Calculated values of mean nearest-neighbour distance and density for crystals that contain selenium

For 8 crystals that contain selenium I calculated the mean nearest-neighbour distance and density with r2SCAN, running the calculations in the unnamed plane-wave code. The results are in the table that follows. I did not calculate the mean atomic mass. It comes directly from the chemical formula.

| crystal | mean nearest-neighbour distance (Å) | mean atomic mass (u) | density (g/cm³) |
|---|---|---|---|
| SnPb2Se3 (Immm) | 3.043 | 128.3 | 7.4 |
| BeCu2GeTe3Se (P1) | 2.396 | 83.8 | 5.7 |
| Ge3SnSe4 (Pm-3m) | 2.868 | 81.6 | 5.7 |
| In4CdAs4Se (R3m) | 2.630 | 95.0 | 5.5 |
| CsTe2Se6 (R-3m) | 2.728 | 95.8 | 4.4 |
| CaSe2 (I4/mmm) | 2.636 | 66.0 | 4.0 |
| Mg2Zn3SeS4 (R3m) | 2.374 | 45.2 | 3.5 |
| Li8Se3O (Pm-3m) | 2.316 | 25.7 | 2.8 |

A higher mean atomic mass usually goes with a higher density here. CsTe2Se6 and Ge3SnSe4 go against this: with 95.8 u against 81.6 u, CsTe2Se6 has the higher mean atomic mass, while its density (4.4 g/cm³) is lower than that of Ge3SnSe4 (5.7 g/cm³). Although the atoms of CsTe2Se6 are heavier than those of Ge3SnSe4, CsTe2Se6 is less dense. This follows from its larger volume per atom: 35.807 Å³, compared with 23.599 Å³. Of all the crystals here, SnPb2Se3 has the highest density (7.4 g/cm³), while Li8Se3O has the lowest (2.8 g/cm³).